## Calculated change in volume per atom and substitution energy of point defects in crystals that contain titanium

The values in this table are calculated change in volume per atom and substitution energy for 13 point defects in crystals that contain titanium, obtained with PBE as implemented in the unnamed plane-wave code.

```
crystal     crystal structure                      defect  change in volume (%)  substitution energy (eV)
TiMo7N8                  P3m1   P-doped, cell of 32 atoms                 3.337                     1.816
TiNi2PtSi4                 Pm  Co-doped, cell of 32 atoms                −0.189                     0.070
TiTaSi4                  C2/m  Ge-doped, cell of 36 atoms                 0.510                     0.469
Ti2AlGa                  Pmmm  Si-doped, cell of 32 atoms                −0.736                    −0.316
HfTi3Si3Ge                 Pm  Zr-doped, cell of 32 atoms                 1.110                    −0.289
Ti2CoNiSi8               Cmmm  Sc-doped, cell of 24 atoms                 1.985                     0.193
HfTiO4                     Cm  Nb-doped, cell of 48 atoms                 0.917                     1.378
HfTiSi4                  F222   W-doped, cell of 36 atoms                −1.690                     0.399
Ti2AlPt2P                 R3m  Ir-doped, cell of 24 atoms                −0.334                     0.303
Ba2SrTi3O9               P4mm  Ga-doped, cell of 30 atoms                −0.319                     5.823
HfTiPb2O6                P4mm  Al-doped, cell of 40 atoms                 0.208                    −0.775
Ti7PtSi8                   Pm  As-doped, cell of 32 atoms                 0.985                     0.511
TiTa2NbC4                 R3m  Mg-doped, cell of 32 atoms                 0.648                     3.006
```

The substitution energy is highest for Ga-doped Ba2SrTi3O9 (5.823 eV) and lowest for Al-doped HfTiPb2O6 (−0.775 eV). Sorting the crystals by change in volume per atom reveals no clear pattern in the substitution energy. The energies listed are for neutral defects. The pure elements serve as the source and sink of exchanged atoms.